Table of density and refractive index at 589 nm for crystals that contain gold

The table below lists the density and refractive index at 589 nm of 9 crystals that contain gold, as I calculated them with r2SCAN in VASP.

```
crystal        structure  density (g/cm³)  refractive index at 589 nm
AlGaAu2Se4           I-4             6.88                         3.5
Ca2Ag3AuSi2S8         P2             4.40                         2.7
CaAu2SiS4           I222             5.23                         2.7
CaAgAuSiS4            C2             4.65                         2.7
AgAuBi8             C222            10.86                         2.6
Ag3Au3Sn2           Pmm2            12.49                         2.1
Au3Sn               Imm2            15.08                         2.0
Ag3Au3Sn2         Pmn2_1            12.50                         1.9
Cu4AuSn               C2            11.07                         1.6
```

No crystal here has a refractive index at 589 nm above that of AlGaAu2Se4 (3.5) or below that of Cu4AuSn (1.6). Crystals with a higher density mostly have a lower refractive index at 589 nm.

I note AlGaAu2Se4 and Ca2Ag3AuSi2S8 as one departure from the rule. The density of AlGaAu2Se4 (6.88 g/cm³) is higher than that of Ca2Ag3AuSi2S8 (4.40 g/cm³), and still its refractive index at 589 nm, 3.5, is higher than 2.7. The refractive index at 589 nm of AgAuBi8 is 2.6 and that of Cu4AuSn is 1.6, although the density of the two hardly differs (10.86 g/cm³ and 11.07 g/cm³). Averaged over the 4 crystals that contain tin, the refractive index at 589 nm is 1.9. For the rest it is 2.8.